## A table of minimum direct gap, mean nearest-neighbour distance and density for crystals of four elements

For 7 crystals of four elements, we calculate the minimum direct gap, mean nearest-neighbour distance and density with AM05, running the calculations in VASP, and collect the results in the table below. The formula alone fixes the mean atomic mass, so this column is not a computed result.

```
crystal,structure,mean atomic mass (u),minimum direct gap (eV),mean nearest-neighbour distance (Å),density (g/cm³)
Sr2ZrSnO6,I4/m,48.1,4.07,2.173,5.88
ScAl2InN4,P4/mmm,33.7,0.91,2.143,5.42
Sr2ZrTiO6,P4mm,41.0,2.29,2.099,5.18
Na2LiCuTe2,P-6m2,61.9,0.72,2.831,4.24
Na2LiCuSe2,P-6m2,45.7,0.30,2.643,3.77
Al2Ga2InP5,Imm2,46.3,1.39,2.385,3.61
Na2LiCuS2,P-6m2,30.1,0.62,2.523,2.81
```

Between Na2LiCuSe2, at 0.30 eV, and Sr2ZrSnO6, at 4.07 eV, lie the minimum direct gaps of all the other crystals. Sort the crystals by mean nearest-neighbour distance, and their minimum direct gaps mostly run the other way. With a mean nearest-neighbour distance of 2.173 Å, Sr2ZrSnO6 outranks ScAl2InN4 at 2.143 Å. Its minimum direct gap, however, comes out larger: 4.07 eV for Sr2ZrSnO6 against 0.91 eV for ScAl2InN4. Among the crystals, 3 contain copper. Their mean minimum direct gap is 0.55 eV, against 2.17 eV for all the others. Here the minimum direct gap follows no simple path down the group: Na2LiCuS2 0.62 eV, Na2LiCuSe2 0.30 eV, Na2LiCuTe2 0.72 eV.